# Table of mean nearest-neighbour distance, lattice parameter c and Fermi velocity for crystals of space group R3m

Calculations with PBE+D3(BJ) in the unnamed plane-wave code supply the mean nearest-neighbour distance, lattice parameter c and Fermi velocity of the 15 crystals of space group R3m shown below.

| crystal | mean nearest-neighbour distance (Å) | c (Å) | mean Fermi velocity (×10⁵ m/s) |
|---|---|---|---|
| ZnSiCS | 1.95 | 17.71 | 3.372 |
| NbSeS | 2.51 | 18.14 | 2.304 |
| TaAsCl | 2.58 | 20.82 | 3.742 |
| TaAsBr | 2.60 | 18.90 | 2.091 |
| ZnCuAsBr | 2.42 | 20.98 | 6.752 |
| SiPbAs2 | 2.45 | 26.05 | 3.691 |
| ZnSiSb2 | 2.58 | 20.75 | 4.803 |
| NbS2 | 2.47 | 17.67 | 2.474 |
| ZrTeSe | 2.77 | 19.88 | 2.204 |
| TiSeS | 2.47 | 18.05 | 2.029 |
| SnTeSe | 2.93 | 17.55 | 6.660 |
| SiSnSb2 | 2.66 | 27.86 | 4.034 |
| YZrCl2 | 2.69 | 27.31 | 0.955 |
| SnTeS | 2.82 | 21.12 | 6.472 |
| MoPBr | 2.49 | 18.20 | 3.172 |

The lattice parameter c and the Fermi velocity do not appear to be related in any systematic way here. The Fermi velocity of NbS2 is 2.474 ×10⁵ m/s, that of SnTeSe is 6.660 ×10⁵ m/s, even though the two crystals hardly differ in lattice parameter c (17.67 Å and 17.55 Å).

Of the crystals listed, 3 contain tin. Their mean Fermi velocity is 5.722 ×10⁵ m/s, compared with 3.132 ×10⁵ m/s for the others. The Fermi velocity ranges from 0.955 ×10⁵ m/s for YZrCl2 to 6.752 ×10⁵ m/s for ZnCuAsBr.